### Surface energy, density of states near the Fermi level and mean nearest-neighbour distance of films with (001) faces

This entry collects calculated values of the surface energy, density of states near the Fermi level and mean nearest-neighbour distance for 13 films with (001) faces. All calculations were carried out in VASP at the PBEsol level.

```
crystal,crystal structure,film,surface energy (J/m²),DOS within 0.2 eV of the Fermi level (states/eV per atom),mean nearest-neighbour distance (Å)
Na2CdFeAs2(001),P-4m2,21.6 Å,0.227,0.730,2.7730
AlAu2(001),I4/mmm,8.7 Å,1.464,0.333,2.7075
MgCuAs(001),P4/nmm,18.7 Å,0.661,0.082,2.5870
Ni2AuSn(001),Cmcm,8.6 Å,1.272,0.693,2.5782
ZrSi2(001),Cmcm,5.5 Å,1.854,0.481,2.5303
Hf3S4(001),C2/m,16.9 Å,0.547,0.484,2.5079
CoRh(001),P2/m,12.6 Å,2.309,1.553,2.4934
Ni2Si(001),Pnma,7.0 Å,2.335,0.498,2.2798
Hf3C2N(001),Immm,19.4 Å,4.257,0.255,2.2414
Co2P(001),Pnma,9.8 Å,2.329,1.242,2.1696
Zr2N(001),rutile,6.6 Å,2.440,0.931,2.1343
Ti2NbCN2(001),Immm,4.6 Å,2.782,0.447,2.0862
Ti2VN3(001),I4/mmm,12.5 Å,1.178,0.528,2.0222
```

For this set of crystals, knowing the mean nearest-neighbour distance gives little indication of the density of states near the Fermi level. MgCuAs(001) and Ni2AuSn(001) have nearly the same mean nearest-neighbour distance, 2.5870 Å and 2.5782 Å, yet differ clearly in density of states near the Fermi level, with 0.082 states/eV per atom against 0.693 states/eV per atom. The density of states near the Fermi level ranges from 0.082 states/eV per atom for MgCuAs(001) to 1.553 states/eV per atom for CoRh(001).